# Calculated formation energy and mean nearest-neighbour distance for crystals of two elements

This table covers 10 crystals of two elements. Their formation energy and mean nearest-neighbour distance were calculated in the unnamed code at the PBEsol level.

| crystal | structure | formation energy (eV/atom) | mean nearest-neighbour distance (Å) |
|---|---|---|---|
| ReC2 | P6_3/mmc | 1.3277 | 2.107 |
| Lu4O | Pm-3m | -1.0975 | 2.556 |
| CuI | zinc blende | -0.2748 | 2.572 |
| Nb3Ga | Pm-3n | -0.2165 | 2.636 |
| PtSi | CsCl type | -0.2886 | 2.637 |
| IrRu3 | Imm2 | -0.0462 | 2.642 |
| In3Pd | P6_3/mmc | -0.0931 | 2.714 |
| Ga3Rh | Cu3Au type | -0.1726 | 2.745 |
| Zn2Al7 | P-31m | 0.0140 | 2.803 |
| ThPt3 | P6_3/mmc | -1.0613 | 2.838 |

The highest formation energy in the table belongs to ReC2 (1.3277 eV/atom), the lowest to Lu4O (-1.0975 eV/atom). Here the mean nearest-neighbour distance does not follow the formation energy in any obvious way.